**Outward shift of the neighbours and maximum shift of a host atom of oxygen vacancies**

The outward shift of the neighbours and maximum shift of a host atom given below were computed for 8 oxygen vacancies at the SevenNet-l3i5 level, with SevenNet 0.13.0 used for all runs.

```
crystal    crystal structure                                              defect  mean outward shift of neighbours (Å)  max. shift of a host atom (Å)
SiGeO4                C222_1           O vacancy (site 1 of 2), cell of 23 atoms                                 -0.30                           0.49
Ag2O               CdI2 type                         O vacancy, cell of 26 atoms                                 -0.14                           0.48
Zr3HfO8                 Pmm2           O vacancy (site 4 of 6), cell of 23 atoms                                 -0.07                           0.16
IrWO5                   Amm2  O vacancy (next to 2 Ir and 1 W), cell of 27 atoms                                  0.00                           0.12
SiO2                    Ima2           O vacancy (site 3 of 3), cell of 47 atoms                                 -0.35                           0.41
Cr2CoO4               spinel                         O vacancy, cell of 27 atoms                                  0.05                           0.07
Ba2SnPbO6               C2/m           O vacancy (5-fold site), cell of 29 atoms                                  0.03                           0.22
Sc2P3H3O9             P6_3/m           O vacancy (2-fold site), cell of 33 atoms                                 -0.38                           0.60
```

Outward shift of the neighbours and maximum shift of a host atom run roughly against each other: the crystals with a larger outward shift of the neighbours mostly have a smaller maximum shift of a host atom. A counterexample is given by the O vacancy in SiGeO4 and the O vacancy in SiO2. Although the O vacancy in SiGeO4 has the larger outward shift of the neighbours (-0.30 Å against -0.35 Å), a larger maximum shift of a host atom is obtained for it (0.49 Å against 0.41 Å).